This table covers formation energy and band gap for 6 crystals that contain tellurium. The numbers come from calculations. They were run in VASP with PBE.

```json
[
  {"crystal": "Ta4FeTe4Se4", "structure": "F-43m", "formation energy (eV/atom)": -0.476, "band gap (eV)": 0.000},
  {"crystal": "Ni2TeS", "structure": "P-6m2", "formation energy (eV/atom)": -0.153, "band gap (eV)": 0.000},
  {"crystal": "AlIn3Ag4Te8", "structure": "C2", "formation energy (eV/atom)": -0.304, "band gap (eV)": 0.261},
  {"crystal": "MgSnTeSe", "structure": "P3m1", "formation energy (eV/atom)": -0.588, "band gap (eV)": 0.345},
  {"crystal": "Cd8Te3Se4S", "structure": "R3m", "formation energy (eV/atom)": -0.539, "band gap (eV)": 0.237},
  {"crystal": "Ru3Te5Se", "structure": "Cm", "formation energy (eV/atom)": -0.210, "band gap (eV)": 0.000}
]
```

The formation energy tends to go against the band gap. Crystals whose band gap is larger mostly have a formation energy that is lower. AlIn3Ag4Te8 and Ta4FeTe4Se4 break this trend. AlIn3Ag4Te8 has the larger band gap of the two, 0.261 eV against 0.000 eV. Yet its formation energy is higher: -0.304 eV/atom against -0.476 eV/atom.